Below are volume per atom and formation energy of 12 crystals that contain potassium, calculated with SevenNet-0 using SevenNet 0.13.0. Mean atomic mass comes straight from the formula, not from the calculations.

```
crystal	mean atomic mass (u)	volume per atom (Å³)	formation energy (eV/atom)
KScCuO3 (Imm2)	32.6	12.63	-1.786
KTi2BiO6 (Amm2)	44.0	12.76	-2.486
K2La2Zr3SnO12 (I4mm)	47.0	14.40	-2.925
CsKZnS2O6 (R3m)	36.1	16.02	-1.557
KSnO3 (P4mm)	41.2	17.49	-1.288
K2PbO3 (Cmcm)	55.6	19.75	-1.274
KCNO (R3m)	20.3	20.67	-1.078
K2TeBrF6 (Fm-3m)	40.0	23.70	-2.034
K2NaGaCl6 (Fm-3m)	38.4	27.00	-1.664
K2Na5AgSe4 (Cm)	51.4	27.19	-0.961
K3P (P6_3/mmc)	37.1	35.67	-0.248
K3Ag3P2 (Pmmm)	62.9	36.16	0.085
```

Where the formation energy is higher, the volume per atom is mostly larger as well. CsKZnS2O6 and K2TeBrF6 go against this: CsKZnS2O6 has the higher formation energy (-1.557 eV/atom vs -2.034 eV/atom), yet its volume per atom is smaller (16.02 Å³ vs 23.70 Å³). Split the table: the 7 crystals that contain oxygen average -1.771 eV/atom in formation energy, the others -0.964 eV/atom.